# Volume per atom and density for crystals that contain aluminium

Below are volume per atom and density for 10 crystals that contain aluminium. The values were computed with MACE-MPA-0, using MACE. The column of mean atomic mass follows directly from each formula. Not all of these crystals are known to be makeable. Calculations of this kind cannot show this, and some exist only on paper.

| crystal | structure | volume per atom (Å³) | density (g/cm³) | mean atomic mass (u) |
|---|---|---|---|---|
| TaAlCuPt | F-43m | 14.98 | 12.928 | 116.6 |
| Al4AgAu3O8 | Imm2 | 11.54 | 8.407 | 58.4 |
| ZrTaAlC | P6_3mc | 15.67 | 8.242 | 77.8 |
| La2AlGaO6 | I4/m | 11.61 | 6.729 | 47.1 |
| Al2FeCo | Heusler | 11.61 | 6.036 | 42.2 |
| Sc2AlInN4 | Cm | 11.10 | 5.379 | 36.0 |
| MnAl2Te4 | I-42m | 32.34 | 4.542 | 88.5 |
| AlGa2InAs2P2 | Pm | 23.59 | 4.338 | 61.6 |
| Sc2AlGaSb4 | P3m1 | 32.93 | 4.247 | 84.2 |
| AlCd2AgS4 | Pmn2_1 | 24.08 | 4.205 | 61.0 |

The volume per atom of Sc2AlGaSb4, 32.93 Å³, is the largest in the table. That of Sc2AlInN4, 11.10 Å³, is the smallest. Volume per atom and mean atomic mass tend to rise together: where volume per atom is larger, mean atomic mass is mostly higher. One exception: AlCd2AgS4, with volume per atom 24.08 Å³, has a mean atomic mass of 61.0 u, while TaAlCuPt, with volume per atom 14.98 Å³, has 116.6 u. So AlCd2AgS4 has the larger volume per atom but its mean atomic mass is lower.